Computed mean nearest-neighbour distance and work function for films with (11-20) faces

Calculations with PBE in CP2K 2026.2 gave the mean nearest-neighbour distance and work function of 13 films with (11-20) faces, which are listed in the table.

| crystal | crystal structure | film | mean nearest-neighbour distance (Å) | work function (eV) |
|---|---|---|---|---|
| TaNbC2(11-20) | P-6m2 | 7.4 Å | 2.0822 | 4.114 |
| WN(11-20) | WC type | 7.1 Å | 2.1321 | 4.552 |
| TaC(11-20) | – | 8 Å, Ta at the surface | 2.1489 | 4.042 |
| HfNb2N3(11-20) | – | 9 Å, Hf at the surface | 2.1623 | 4.049 |
| TaN(11-20) | WC type | 10.2 Å | 2.1640 | 4.495 |
| NbN(11-20) | WC type | 8.8 Å | 2.1687 | 4.051 |
| Ni2SeS(11-20) | P-6m2 | 5.4 Å | 2.2912 | 5.070 |
| Si2As3P5(11-20) | – | 9 Å, Si at the surface | 2.3150 | 5.100 |
| AlIr(11-20) | R-3m | 7.0 Å | 2.5775 | 4.439 |
| CaSi2(11-20) | CdI2 type | 9.7 Å | 2.6342 | 4.258 |
| Ge2Sb3(11-20) | – | 11 Å, Ge at the surface | 2.7248 | 4.364 |
| AgAu(11-20) | R-3m | 4.4 Å | 2.8691 | 4.806 |
| Sn2Bi3(11-20) | – | 12 Å, Sn at the surface | 3.0332 | 3.883 |

Si2As3P5(11-20) had the largest work function, at 5.100 eV, and Sn2Bi3(11-20) the smallest, at 3.883 eV. The work function and the mean nearest-neighbour distance showed no evident connection across these crystals.